**Table of formation energy, refractive index and static permittivity for crystals of three elements**

Each of the 8 crystals of three elements in the table was calculated with PBEsol in the unnamed code, and the columns give the formation energy, refractive index and static permittivity that came out.

```
crystal  structure  formation energy (eV/atom)  long-wavelength refractive index  static relative permittivity
Zn6SeS5       P31m                     −0.7974                              2.50                          9.06
ThTi2O6       C2/m                     −3.4060                              2.35                         30.90
YNbO4       I4_1/a                     −3.2452                              2.21                         21.03
LaAlO3        R-3c                     −3.4021                              2.19                         27.05
ThZr2O6       C2/m                     −3.5932                              2.13                         18.02
RbReO4      I4_1/a                     −1.9269                              1.64                          5.34
Li2GeF6       P321                     −2.7586                              1.46                          7.21
Li2SiF6       P321                     −3.1681                              1.41                          6.94
```

Among these crystals, ThZr2O6 has the lowest formation energy, −3.5932 eV/atom, while Zn6SeS5 has the highest formation energy, −0.7974 eV/atom. A lower formation energy is usually found in the crystals with a higher static permittivity, although not in every case. An example that breaks the trend is Zn6SeS5, which has a higher static permittivity than Li2SiF6 (9.06 and 6.94) but a formation energy that is higher (−0.7974 eV/atom and −3.1681 eV/atom). A further exception is LaAlO3 compared with ThZr2O6: LaAlO3 has the higher static permittivity (27.05 against 18.02), yet its formation energy is higher (−3.4021 eV/atom against −3.5932 eV/atom). The mean formation energy is −3.1147 eV/atom among the 5 crystals that contain oxygen and −2.2414 eV/atom among the rest.